Below, work function, density of states near the Fermi level and surface energy for 10 films with (001) faces. All of it was calculated in GPAW 26.7.0 at the PBEsol level.

```
crystal,crystal structure,film,work function (eV),DOS within 0.2 eV of the Fermi level (states/eV per atom),surface energy (J/m²)
Ta2NbC3(001),I4/mmm,13.4 Å,3.809,0.3,1.68
NiPdSi2(001),P2_1,4.6 Å,4.814,0.4,0.89
In4Au(001),Ccce,12.8 Å,3.985,0.5,0.74
MoGe2(001),I4/mmm,8.2 Å,4.457,0.7,1.70
TiPt(001),Pmma,4.8 Å,4.291,0.8,1.92
Nb(001),bcc,9.8 Å,3.671,1.0,2.61
ZrNi(001),Cmcm,4.0 Å,4.008,1.1,2.03
CaSi(001),Cmcm,5.8 Å,3.515,1.1,1.02
TiAlW(001),Fmm2,14.0 Å,4.528,1.1,2.32
Fe(001),bcc,4.2 Å,3.938,1.2,2.98
```

- Crystals with a higher density of states near the Fermi level tend to have a higher surface energy as well, though not in every case.
- The trend fails for CaSi(001) and TiPt(001). CaSi(001) leads in density of states near the Fermi level, 1.1 states/eV per atom to 0.8 states/eV per atom, and yet its surface energy of 1.02 J/m² is lower than the 1.92 J/m² of TiPt(001).
- Compare In4Au(001) with Ta2NbC3(001) as well. The density of states near the Fermi level is higher for In4Au(001), 0.5 states/eV per atom against 0.3 states/eV per atom, yet the surface energy of In4Au(001) is lower: 0.74 J/m² against 1.68 J/m² for Ta2NbC3(001).